### Densities of states near the Fermi level calculated for crystals of three elements

For this part of the report, 6 crystals of three elements were calculated with BLYP in SIESTA, and their densities of states near the Fermi level are given in the table. For the geometry, structures that had previously been relaxed with r2SCAN were used. The mean atomic mass in the table was not a result of the calculations but followed directly from the formula of each crystal.

```
crystal,structure,mean atomic mass (u),DOS within 0.2 eV of the Fermi level (states/eV per atom)
Ta2Nb4C3,P-3m1,85.5,0.34
NbPbO3,cubic perovskite,69.6,0.41
Sr2Cu3O5,Cmmm,44.6,0.31
Nb2AlCu,Pmmm,69.1,0.70
NbOsO4,Cmmm,57.9,0.54
La4InTe3,I4/mmm,131.7,0.46
```

Nb2AlCu had the highest density of states near the Fermi level of all the crystals, 0.70 states/eV per atom, whereas the density of states near the Fermi level of Sr2Cu3O5 was the lowest, 0.31 states/eV per atom. Across the table, the density of states near the Fermi level did not follow the mean atomic mass in any clear way. NbPbO3 (69.6 u) and Nb2AlCu (69.1 u) were nearly matched in mean atomic mass, but not in density of states near the Fermi level, where NbPbO3 had 0.41 states/eV per atom and Nb2AlCu had 0.70 states/eV per atom.